We calculated the density and volume per atom of 15 crystals that contain arsenic with r2SCAN in VASP 6.6.1. The results are collected in the table below. The column with the mean atomic mass was not calculated. It is obtained from the formula of each crystal.

| crystal | mean atomic mass (u) | density (g/cm³) | volume per atom (Å³) |
|---|---|---|---|
| Cd3BiSbAs2 (P-6m2) | 116.83 | 5.696 | 34.063 |
| Ga5Sb2As3 (R3m) | 81.69 | 5.378 | 25.221 |
| Al2In3As3P2 (R3m) | 68.51 | 4.537 | 25.077 |
| Ga3In3As5P (P1) | 79.93 | 5.306 | 25.016 |
| BaAsF (Cmcm) | 77.08 | 5.341 | 23.966 |
| Al3GaSbAs2P (Pm) | 56.66 | 3.964 | 23.734 |
| Mg2ZnAs2P4 (P-42m) | 43.08 | 3.303 | 21.656 |
| GaBSbAs (R3m) | 69.30 | 5.609 | 20.518 |
| Cu2SiGeAs2S2 (R3m) | 55.22 | 4.698 | 19.518 |
| CaCuAs (P4/nmm) | 59.52 | 5.078 | 19.461 |
| In4B4As3P5 (Pmm2) | 55.13 | 4.887 | 18.735 |
| Al2B3As2P3 (Imm2) | 32.92 | 3.468 | 15.760 |
| ScB4As5 (R3m) | 46.28 | 4.931 | 15.587 |
| Ga3As2N5 (I-4m2) | 42.90 | 5.466 | 13.035 |
| Mn4AsC2Cl (P-6m2) | 44.27 | 6.033 | 12.184 |

Crystals with a higher mean atomic mass mostly have a larger volume per atom as well. This is a tendency, not a strict rule. The tendency does not hold for CaCuAs and Mg2ZnAs2P4. For CaCuAs, the mean atomic mass is 59.52 u and the volume per atom is 19.461 Å³. For Mg2ZnAs2P4, they are 43.08 u and 21.656 Å³. So CaCuAs has the higher mean atomic mass but the smaller volume per atom. A further exception is Mn4AsC2Cl compared with Al2B3As2P3. The mean atomic mass of Mn4AsC2Cl is higher (44.27 u versus 32.92 u), while its volume per atom is smaller (12.184 Å³ versus 15.760 Å³). The 4 crystals that contain antimony have a mean volume per atom of 25.884 Å³. The mean for the other crystals is 19.090 Å³.